Here we have 9 crystals with the zinc-blende structure, and for each one the static permittivity and formation energy were calculated with PBEsol, using VASP.

```
crystal	static relative permittivity	formation energy (eV/atom)
SiGe	15	0.015
ScAs	13	-0.812
GeC	11	0.359
BP	9	-0.437
BeTe	9	-0.348
BeS	7	-1.100
MgO	6	-2.671
LiI	5	-1.366
RbBr	3	-1.746
```

SiGe comes out with the highest static permittivity in the table, 15, while RbBr has the lowest, 3. The formation energy and the static permittivity go the same way on the whole, in that the higher the one, the higher the other, as a rule rather than without fail. The tendency does not hold for every pair. BeTe has the higher formation energy (-0.348 eV/atom against -0.812 eV/atom for ScAs), yet its static permittivity of 9 is lower than that of ScAs, at 13.